Listed below are the calculated defect formation energy and maximum shift of a host atom of 8 point defects in crystals that contain scandium. All values come from PET-OMat-S calculations carried out in UPET 0.3.1.

```
crystal    crystal structure                                                                                      defect  defect formation energy (eV)  max. shift of a host atom (Å)
ScP                rock salt                                                            H interstitial, cell of 33 atoms                           0.7                          0.102
Sc2Pt3Si2               Pbam                                                         Pt-on-Si antisite, cell of 28 atoms                           1.2                          0.372
ScSbTe2Se                R3m  Sb-on-Te antisite (next to 3 Sb), −1% biaxial strain in the (0001) plane, cell of 35 atoms                           0.1                          0.149
Sc3InN4               P4/mmm                                                  N vacancy (next to 6 Sc), cell of 31 atoms                           3.8                          0.105
Sc4InN5                 C2/m                                                  Sc vacancy (site 2 of 2), cell of 29 atoms                           8.9                          0.164
ScAl2InN4               P2/m                                                                Sc vacancy, cell of 31 atoms                           7.5                          0.142
Sc2AlInN4               P3m1                                                                Al vacancy, cell of 31 atoms                           7.7                          0.331
Sc2InN3                P-3m1                                                           Li interstitial, cell of 49 atoms                           2.3                          0.334
```

The maximum shift of a host atom is largest for the Pt-on-Si antisite in Sc2Pt3Si2, at 0.372 Å, and smallest for the H interstitial in ScP, at 0.102 Å. There is no clear tendency linking the defect formation energy to the maximum shift of a host atom here. For the Al vacancy in Sc2AlInN4 and the Li interstitial in Sc2InN3, the maximum shift of a host atom is nearly equal (0.331 Å and 0.334 Å), while the defect formation energy differs markedly (7.7 eV and 2.3 eV). All defects considered are neutral. Their energies are given for atoms exchanged with the pure elements.